This memo covers 7 films with (110) faces. Their density of states near the Fermi level, work function and mean nearest-neighbour distance come from PBEsol calculations run in GPAW and are given in the table that follows.

| crystal | crystal structure | film | DOS within 0.2 eV of the Fermi level (states/eV per atom) | work function (eV) | mean nearest-neighbour distance (Å) |
|---|---|---|---|---|---|
| TiNbC2(110) | P4/mmm | 6.6 Å | 0.259 | 3.768 | 2.13 |
| NiW2(110) | I4/mmm | 9.0 Å | 1.706 | 5.098 | 2.58 |
| MnZn2Au(110) | P4/mmm | 3.9 Å | 0.656 | 4.507 | 2.64 |
| ScInCu2(110) | Heusler | 8.9 Å | 0.577 | 4.059 | 2.70 |
| ZrRu(110) | CsCl type | 6.9 Å | 0.823 | 4.402 | 2.74 |
| ScBi(110) | rock salt | 14.7 Å | 0.306 | 4.121 | 2.93 |
| In(110) | – | 10 Å, In at the surface | 0.464 | 3.804 | 3.17 |

- The largest work function in the table belongs to NiW2(110), and the smallest work function belongs to TiNbC2(110).
- Sorting by density of states near the Fermi level and by work function gives broadly similar orders, since crystals with a higher density of states near the Fermi level tend to have a larger work function.
- A counterexample: ScInCu2(110) (density of states near the Fermi level 0.577 states/eV per atom, work function 4.059 eV) and ScBi(110) (density of states near the Fermi level 0.306 states/eV per atom, work function 4.121 eV). The density of states near the Fermi level of ScInCu2(110) is higher, yet its work function is smaller.